The maximum atomic spin moment, change in volume per atom and density of states near the Fermi level of 14 point defects in crystals that contain tungsten follow, all computed in the unnamed code with PBEsol.

```
crystal   crystal structure                      defect  max. spin moment of an atom (μB)  change in volume (%)  DOS within 0.4 eV of the Fermi level (states/eV per atom)
Ru6WMo                P-6m2  Fe-doped, cell of 24 atoms                              1.49                -0.773                                                      0.971
Co3W               P6_3/mmc  Ti-doped, cell of 24 atoms                              0.14                -0.365                                                      0.882
W7Mo                  P-4m2                    14.3% Mn                              1.08                -4.050                                                      0.653
WMoN2                  P3m1                    11.1% Mn                              1.12                -0.844                                                      0.652
Ir3W               P6_3/mmc  Cr-doped, cell of 24 atoms                              1.25                -0.916                                                      0.614
Cr2WP3                P-6m2  Fe-doped, cell of 24 atoms                              1.17                -0.015                                                      0.555
W                       bcc  Mn-doped, cell of 32 atoms                              1.90                -0.719                                                      0.516
TaW5Mo2                  Pm  Fe-doped, cell of 32 atoms                              2.16                -0.737                                                      0.508
Zr2W2C3                 R3m  Fe-doped, cell of 28 atoms                              1.83                -0.683                                                      0.401
ThWB4                  Cmmm  Fe-doped, cell of 24 atoms                              1.78                -1.456                                                      0.355
WSiC2                  P3m1                      25% Fe                              1.55                -2.823                                                      0.350
WSi2                 I4/mmm                    5.56% Fe                              2.72                 0.259                                                      0.311
Nb2W2CN3                 Pm  Mn-doped, cell of 24 atoms                              2.17                -0.870                                                      0.198
WMoSi4                 C2/m                    16.7% Fe                              1.26                -0.805                                                      0.153
```

Sorting by density of states near the Fermi level roughly reverses the order by maximum atomic spin moment: the higher the density of states near the Fermi level, the smaller the maximum atomic spin moment, on the whole. Not every pair follows the rule. The density of states near the Fermi level of Fe-doped TaW5Mo2 is higher than that of WMoSi4 with 16.7% Fe, 0.508 states/eV per atom against 0.153 states/eV per atom, yet its maximum atomic spin moment, 2.16 μB, is larger than that of WMoSi4 with 16.7% Fe, 1.26 μB. Another case: Fe-doped Ru6WMo shows a higher density of states near the Fermi level than WMoN2 with 11.1% Mn does (0.971 states/eV per atom and 0.652 states/eV per atom), and still its maximum atomic spin moment, at 1.49 μB, is larger than the 1.12 μB of WMoN2 with 11.1% Mn. Of all entries, WSi2 with 5.56% Fe has the largest maximum atomic spin moment, 2.72 μB, and Ti-doped Co3W the smallest, 0.14 μB.